Summary of lattice parameter c, Young's modulus and Poisson's ratio for crystals of space group P-3m1 that contain carbon

For 9 crystals of space group P-3m1 that contain carbon we calculated the lattice parameter c, Young's modulus and Poisson's ratio with PBE in VASP. The values are set out in the following table.

```
crystal  c (Å)  Young's modulus (GPa)  Poisson's ratio
Hf2TiC3   7.86                  427.2           0.2030
HfTa2C3   7.84                  515.0           0.2082
Ta2VC3    7.53                  501.3           0.2292
Ti3CN2    7.41                  462.8           0.2095
Rb2PdC2   5.29                   35.1           0.3107
Rb2PtC2   5.23                   43.3           0.3009
K2PtC2    5.22                   47.2           0.2993
Li2PtC2   5.21                   78.6           0.3024
Na2PtC2   5.21                   61.7           0.2965
```

- For Poisson's ratio, the extremes are Rb2PdC2 at 0.3107 and Hf2TiC3 at 0.2030, the former being the highest and the latter the lowest in the table.
- Crystals whose Young's modulus is higher mostly show a lower Poisson's ratio.
- This does not hold for every pair. Ta2VC3 has the higher Young's modulus (501.3 GPa against 427.2 GPa for Hf2TiC3), yet its Poisson's ratio is higher: 0.2292 against 0.2030.
- Averaged over the 4 crystals that contain platinum, the Poisson's ratio is 0.2998. For the others the mean is 0.2321.